Computed formation energy and mean nearest-neighbour distance for crystals of space group Cm

For 8 crystals of space group Cm, the formation energy and mean nearest-neighbour distance were calculated with PET-OMat-S+D3(BJ) using UPET 0.3.1. The results are tabulated below. The mean atomic mass in the table was not calculated in these runs. It follows from the formula.

| crystal | mean atomic mass (u) | formation energy (eV/atom) | mean nearest-neighbour distance (Å) |
|---|---|---|---|
| InBi2SbTe3Se3 | 127.43 | -0.289 | 2.8713 |
| In3Sb3Te8Se | 120.63 | -0.221 | 2.9338 |
| Cd4Te3Se | 113.93 | -0.392 | 2.7416 |
| Hf2SnSe3S3 | 89.86 | -1.121 | 2.5922 |
| AlGa2Sb3 | 88.62 | -0.076 | 2.6555 |
| ZnGaCuSe3 | 72.59 | -0.489 | 2.3989 |
| YSc2In3N6 | 50.61 | -0.932 | 2.2869 |
| ScAlInN3 | 38.13 | -1.083 | 1.9864 |

Crystals with a higher formation energy mostly had a larger mean nearest-neighbour distance as well. Against this tendency, the mean nearest-neighbour distance of AlGa2Sb3 (2.6555 Å) was smaller than that of InBi2SbTe3Se3 (2.8713 Å), even though AlGa2Sb3 had the higher formation energy (-0.076 eV/atom against -0.289 eV/atom). For the 3 crystals that contain antimony, the mean formation energy came to -0.195 eV/atom. For the remaining crystals it came to -0.803 eV/atom. AlGa2Sb3 came out with the highest formation energy (-0.076 eV/atom), while Hf2SnSe3S3 had the lowest formation energy (-1.121 eV/atom).

These calculations did not show whether all of these crystals can be made. Some of them exist only on paper.